For this table we took 8 crystals of space group P4/nmm and ran vdW-DF-C09 calculations in SIESTA to get their lattice parameter a and minimum direct gap.

\begin{tabular}{lrr}
\hline
crystal & a (Å) & minimum direct gap (eV) \\
\hline
PbO & 4.07 & 1.9 \\
SrClF & 4.07 & 6.2 \\
KLiTe & 4.79 & 2.6 \\
YIO & 3.91 & 3.6 \\
SnPbO2 & 3.95 & 1.6 \\
SrPbF4 & 4.49 & 4.1 \\
SrBrF & 4.17 & 5.4 \\
SrIF & 4.22 & 4.2 \\
\hline
\end{tabular}

SrClF stood out with the largest minimum direct gap of the set, 6.2 eV, and SnPbO2 with the smallest minimum direct gap, 1.6 eV. Put side by side, minimum direct gap and lattice parameter a showed no clear relation for these crystals. The 4 crystals that contain fluorine had a mean minimum direct gap of 5.0 eV, compared with 2.4 eV for the others.